UPET was used to calculate mean nearest-neighbour distance, Young's modulus and elastic constant C33 at the PET-OMat-S level for 9 crystals of three elements, and the table reports the values obtained.

| crystal | mean nearest-neighbour distance (Å) | Young's modulus (GPa) | C33 (GPa) |
|---|---|---|---|
| ZrTa4N5 (P-6m2) | 2.23 | 489.66 | 703.8 |
| TaNb2B2 (P4/mbm) | 2.24 | 410.43 | 434.5 |
| ZnSiO3 (R3c) | 1.84 | 340.48 | 370.6 |
| TcWO6 (P4/mmm) | 1.89 | 304.66 | 561.0 |
| Al6CoIr3 (P3m1) | 2.50 | 180.94 | 282.9 |
| LiBeP (P4/nmm) | 2.34 | 108.79 | 114.8 |
| V3As2Se3 (P-62m) | 2.51 | 62.24 | 69.3 |
| V6BiSb (P-6m2) | 2.58 | 61.62 | 249.9 |
| TiWTe8 (P422) | 2.85 | 45.03 | 75.9 |

In general, where the elastic constant C33 is higher, the Young's modulus is higher too. Compare TcWO6 (elastic constant C33 561.0 GPa, Young's modulus 304.66 GPa) with TaNb2B2 (elastic constant C33 434.5 GPa, Young's modulus 410.43 GPa). Here the crystal with the higher elastic constant C33 has the lower Young's modulus.